Below are the mean nearest-neighbour distance, net spin moment per atom and formation energy of 9 crystals of space group P2/m. All values come from PBEsol calculations run in the unnamed plane-wave code.

```
crystal       mean nearest-neighbour distance (Å)  net moment per atom (μB)  formation energy (eV/atom)
VCuHI2                                     2.3567                     0.000                       0.049
Fe3Ag4Pd3Pt2                               2.6781                     0.958                       0.084
La2Fe3Ru3Si4                               2.4792                     0.324                      -0.580
TiTa3O8                                    1.9934                     0.057                      -2.787
CrMoSb4                                    2.6846                     0.000                       0.140
Cr3FeAs4                                   2.4387                     0.996                      -0.144
CrMoAs4                                    2.4796                     0.000                      -0.064
Y2Fe3Ru3Si4                                2.4549                     0.340                      -0.652
VCuI2F                                     2.4032                     0.000                      -0.764
```

CrMoSb4 shows the highest formation energy in the table (0.140 eV/atom). The lowest formation energy belongs to TiTa3O8 (-2.787 eV/atom). As a rule, the formation energy rises as the mean nearest-neighbour distance rises, although individual crystals deviate. La2Fe3Ru3Si4 is an exception to this: its mean nearest-neighbour distance is larger than that of VCuHI2 (2.4792 Å against 2.3567 Å), yet its formation energy is lower (-0.580 eV/atom against 0.049 eV/atom).